Quantum ESPRESSO 7.5 was used with PBEsol to calculate the ionisation energy, electron affinity, mean nearest-neighbour distance and band gap of 16 films that contain lithium. The table gives the results.

```
crystal,crystal structure,film,ionisation energy (eV),electron affinity (eV),mean nearest-neighbour distance (Å),band gap (eV)
LiBr(001),rock salt,16.2 Å,6.572,1.7,2.65,4.91
BaLiTeF(100),P4/nmm,4.5 Å,4.831,2.6,2.58,2.21
Li2AgCl3(010),Immm,7.9 Å,5.761,2.8,2.53,2.98
LiCl(001),rock salt,7.7 Å,7.021,1.2,2.48,5.84
Li2S(111),antifluorite,6.6 Å,4.710,1.2,2.42,3.55
Li2Ag2BrCl3(11-20),R3m,9.5 Å,6.239,3.9,2.41,2.30
RbNaLi2O2(100),Pmn2_1,3.4 Å,2.892,1.3,2.01,1.59
Li4NCl(11-20),R-3m,7.2 Å,3.498,2.0,2.00,1.47
LiGaO2(001),I4_1/amd,8.5 Å,5.605,4.1,1.97,1.48
LiGaPb2O6(10-10),P-31m,9.3 Å,6.361,5.8,1.93,0.56
LiNbO3(0001),R-3,14.2 Å,6.746,2.8,1.92,3.98
LiVF4(110),I4_1/a,6.9 Å,4.682,4.0,1.92,0.73
Li2GeO3(100),Cmc2_1,14.4 Å,6.241,2.5,1.80,3.74
LiAlO2(001),P4_12_12,9.4 Å,6.341,2.5,1.77,3.82
LiMnPO4(100),I-4,4.8 Å,4.572,2.3,1.66,2.22
LiBO2(010),P2_1/c,10.9 Å,6.444,1.1,1.49,5.30
```

The ionisation energy is highest for LiCl(001) and lowest for RbNaLi2O2(100). The values are 7.021 eV and 2.892 eV. Where the ionisation energy is higher, the band gap is mostly larger too. LiGaPb2O6(10-10) and Li2S(111) break the tendency. With 6.361 eV, the ionisation energy of LiGaPb2O6(10-10) is higher than the 4.710 eV of Li2S(111). Its band gap, 0.56 eV, is smaller than the 3.55 eV of Li2S(111). With 4.710 eV and 4.682 eV, the ionisation energy of Li2S(111) and LiVF4(110) is nearly the same. The band gap of Li2S(111) is 3.55 eV, that of LiVF4(110) is 0.73 eV.